## Results for point defects in crystals that contain tin: distance to the site's neighbours and change in volume per atom

Below are calculated distance to the site's neighbours and change in volume per atom for 11 point defects in crystals that contain tin. The values come from MACE-MPA-0 calculations run in MACE 0.3.16.

```
crystal,crystal structure,defect,mean distance to neighbours (Å),change in volume (%)
GeSn,P3m1,"Pb-doped, cell of 24 atoms",2.851,2.98
SnSe2,I4_1/amd,"Bi-doped, cell of 24 atoms",2.941,2.58
CoCuSn2,P-3m1,11.1% Zn,2.711,1.71
SiGe2Sn3N8,Pm,"In-doped, cell of 28 atoms",2.104,1.14
Si4SnC5,Cm,"Al-doped, cell of 30 atoms",2.030,1.11
Sn3N4,P6_3/m,6.25% C,2.087,0.80
BaSn3S4,Pm,"In-doped, cell of 32 atoms",2.670,-0.55
Sc2SnPbO6,R3,"Ti-doped, cell of 30 atoms",2.030,-0.96
Si5Ge3SnC3,P3m1,"P-doped, cell of 36 atoms",2.296,-0.96
GeSn2C,R3m,25% P,2.561,-1.33
SnSiO4,Cmmm,"Ga-doped, +2% biaxial strain in the (001) plane, cell of 24 atoms",2.012,-1.86
```

Across the table, change in volume per atom and distance to the site's neighbours largely rise together. Al-doped Si4SnC5 has a larger change in volume per atom than GeSn2C with 25% P, 1.11 % against −1.33 %, but a smaller distance to the site's neighbours, 2.030 Å against 2.561 Å. This runs against the trend. Pb-doped GeSn marks the upper end of the change in volume per atom range with 2.98 %, and Ga-doped SnSiO4 the lower end with −1.86 %.